**Table of bulk modulus, mean nearest-neighbour distance and Young's modulus for crystals that contain sulfur**

This table reports the bulk modulus, mean nearest-neighbour distance and Young's modulus of 18 crystals that contain sulfur, calculated with PET-MAD-S 1.6 using UPET.

```json
[
  {"crystal": "Pb4Te2SeS", "structure": "P2/m", "bulk modulus (GPa)": 44.66, "mean nearest-neighbour distance (Å)": 3.1068, "Young's modulus (GPa)": 57},
  {"crystal": "Sn2Pb3Se3S2", "structure": "R-3m", "bulk modulus (GPa)": 50.73, "mean nearest-neighbour distance (Å)": 3.0015, "Young's modulus (GPa)": 64},
  {"crystal": "Sn2Pb2SeS3", "structure": "P4/mmm", "bulk modulus (GPa)": 53.94, "mean nearest-neighbour distance (Å)": 2.9747, "Young's modulus (GPa)": 70},
  {"crystal": "Cd2Sn2Te3S", "structure": "Pmmm", "bulk modulus (GPa)": 48.59, "mean nearest-neighbour distance (Å)": 2.9632, "Young's modulus (GPa)": 66},
  {"crystal": "Cs6ZnSnS6", "structure": "Cm", "bulk modulus (GPa)": 17.49, "mean nearest-neighbour distance (Å)": 2.8049, "Young's modulus (GPa)": 18},
  {"crystal": "Cd6Hg2Te6SeS", "structure": "R3m", "bulk modulus (GPa)": 40.40, "mean nearest-neighbour distance (Å)": 2.7166, "Young's modulus (GPa)": 36},
  {"crystal": "Zn4Sb2S", "structure": "P4/mmm", "bulk modulus (GPa)": 61.22, "mean nearest-neighbour distance (Å)": 2.6528, "Young's modulus (GPa)": 65},
  {"crystal": "ZrS", "structure": "WC type", "bulk modulus (GPa)": 128.16, "mean nearest-neighbour distance (Å)": 2.6508, "Young's modulus (GPa)": 242},
  {"crystal": "Mg2Zn3Te4S", "structure": "Cm", "bulk modulus (GPa)": 45.38, "mean nearest-neighbour distance (Å)": 2.5589, "Young's modulus (GPa)": 52},
  {"crystal": "Zr2CdHgS6", "structure": "R32", "bulk modulus (GPa)": 88.92, "mean nearest-neighbour distance (Å)": 2.4963, "Young's modulus (GPa)": 87},
  {"crystal": "Mg3Zn6Cd3Se8S4", "structure": "Cm", "bulk modulus (GPa)": 56.67, "mean nearest-neighbour distance (Å)": 2.4307, "Young's modulus (GPa)": 58},
  {"crystal": "MgZn2SeS2", "structure": "Imm2", "bulk modulus (GPa)": 64.69, "mean nearest-neighbour distance (Å)": 2.3851, "Young's modulus (GPa)": 72},
  {"crystal": "ZnCu2SnSe2S2", "structure": "Fmm2", "bulk modulus (GPa)": 66.01, "mean nearest-neighbour distance (Å)": 2.3551, "Young's modulus (GPa)": 72},
  {"crystal": "WMoS6", "structure": "P4/mmm", "bulk modulus (GPa)": 111.47, "mean nearest-neighbour distance (Å)": 2.3260, "Young's modulus (GPa)": 92},
  {"crystal": "AlInCu2SeS3", "structure": "P1", "bulk modulus (GPa)": 71.04, "mean nearest-neighbour distance (Å)": 2.3221, "Young's modulus (GPa)": 71},
  {"crystal": "CdCu4S5", "structure": "R3m", "bulk modulus (GPa)": 81.40, "mean nearest-neighbour distance (Å)": 2.2754, "Young's modulus (GPa)": 52},
  {"crystal": "ZrHfSi2S8", "structure": "P422", "bulk modulus (GPa)": 106.18, "mean nearest-neighbour distance (Å)": 2.2552, "Young's modulus (GPa)": 127},
  {"crystal": "BeS", "structure": "wurtzite", "bulk modulus (GPa)": 95.86, "mean nearest-neighbour distance (Å)": 2.1083, "Young's modulus (GPa)": 158}
]
```

Moving to entries with a larger mean nearest-neighbour distance, one usually finds that the bulk modulus is lower. This does not hold for ZrS compared with AlInCu2SeS3. With a larger mean nearest-neighbour distance, 2.6508 Å versus 2.3221 Å, ZrS nonetheless has a higher bulk modulus, 128.16 GPa versus 71.04 GPa.